For 7 point defects in crystals that contain arsenic I computed the distance to the site's neighbours, substitution energy and change in volume per atom with SevenNet-l3i5 in SevenNet 0.13.0. The table gives the results.

| crystal | crystal structure | defect | mean distance to neighbours (Å) | substitution energy (eV) | change in volume (%) |
|---|---|---|---|---|---|
| B3BiSbAs | P3m1 | Si-doped, cell of 24 atoms | 2.16 | 0.60 | -0.446 |
| Al2SbAs | P-4m2 | Ge-doped, cell of 32 atoms | 2.50 | 0.80 | -0.020 |
| GaInAsP | Cm | Si-doped, cell of 32 atoms | 2.51 | 1.11 | 0.723 |
| YAlAsP | Pmm2 | S-doped, cell of 32 atoms | 2.58 | -1.38 | -0.456 |
| AlInAsP | R3m | Sn-doped, cell of 28 atoms | 2.59 | 0.41 | -0.049 |
| Ga3In3As2P4 | P3m1 | S-doped, cell of 36 atoms | 2.63 | -0.71 | -0.447 |
| Ga4InAs5 | R3m | Hg-doped, cell of 40 atoms | 2.64 | 1.05 | 0.951 |

Broadly, the change in volume per atom rises with the substitution energy across the table, though not in every case. This does not hold for Si-doped B3BiSbAs and Sn-doped AlInAsP. With 0.60 eV against 0.41 eV, Si-doped B3BiSbAs has the higher substitution energy, yet its change in volume per atom is smaller: -0.446 % against -0.049 %. I treat the defects as neutral and give their energies for exchange of atoms with the pure elements.